Crystals of space group Ima2 that contain nitrogen: band gap and lattice parameter a

The band gap and lattice parameter a listed here for 9 crystals of space group Ima2 that contain nitrogen are calculated values (PBE, VASP 6.6.1).

```
crystal,band gap (eV),a (Å)
GaAlN2,2.611,6.326
YAlN2,1.459,6.842
BaCeNCl3,1.375,6.222
B2PN,0.315,5.820
GaInN2,0.174,6.795
MgSnN2,0.000,5.863
ZnGeN2,0.000,5.579
Nb2WCN2,0.000,5.739
Ta2NbCN2,0.000,5.863
```

In this table, a larger band gap usually comes with a larger lattice parameter a. The tendency fails for BaCeNCl3 compared with GaInN2. Its band gap is larger (1.375 eV against 0.174 eV), but its lattice parameter a is smaller (6.222 Å against 6.795 Å). Of all entries, YAlN2 reaches the largest lattice parameter a, 6.842 Å, while ZnGeN2 has the smallest lattice parameter a, 5.579 Å.